Point defects in crystals that contain arsenic, with calculated density of states near the Fermi level and distance to the site's neighbours

This entry gives density of states near the Fermi level and distance to the site's neighbours for 6 point defects in crystals that contain arsenic. The values come from GFN1-xTB calculations in tblite.

```
crystal	crystal structure	defect	DOS within 0.4 eV of the Fermi level (states/eV per atom)	mean distance to neighbours (Å)
B2AsN	Pm	16.7% Si	0.148	2.51
B5As2N3	R3m	25% Sn	0.150	2.38
B6AsP2N3	Cm	Ge-doped, cell of 24 atoms	0.056	1.99
B3AsN2	P3m1	Se-doped, cell of 24 atoms	0.127	1.98
B4AsN3	Pmm2	Zn-doped, cell of 32 atoms	0.050	1.91
B4AsPN2	P1	25% C	0.090	1.54
```

There is a tendency here. Crystals with a larger distance to the site's neighbours usually have a higher density of states near the Fermi level. Compare B2AsN with 16.7% Si with B5As2N3 with 25% Sn. B2AsN with 16.7% Si has the larger distance to the site's neighbours (2.51 Å against 2.38 Å), but its density of states near the Fermi level is lower (0.148 states/eV per atom against 0.150 states/eV per atom).